### Calculated band gaps of crystals with the fluorite structure that contain oxygen

For 7 crystals with the fluorite structure that contain oxygen, the band gaps were calculated with PBE using Quantum ESPRESSO, and the results are given below. The crystal structures used here had been relaxed beforehand with PBEsol. The mean atomic mass is not a calculated result but follows directly from the chemical formula.

| crystal | band gap (eV) | mean atomic mass (u) |
|---|---|---|
| SiO2 | 2.084 | 20 |
| RuO2 | 0.654 | 44 |
| SnO2 | 0.165 | 50 |
| ZrO2 | 3.425 | 41 |
| TiO2 | 1.149 | 27 |
| GeO2 | 0.000 | 35 |
| HfO2 | 3.921 | 70 |

From these values, no systematic dependence of the mean atomic mass on the band gap can be identified. Of all entries, HfO2 has the largest band gap, at 3.921 eV, and GeO2 the smallest, at 0.000 eV. No monotonic trend of the band gap is found along the series SiO2 2.084 eV, GeO2 0.000 eV, SnO2 0.165 eV, although only a single element is replaced by the next one down its group.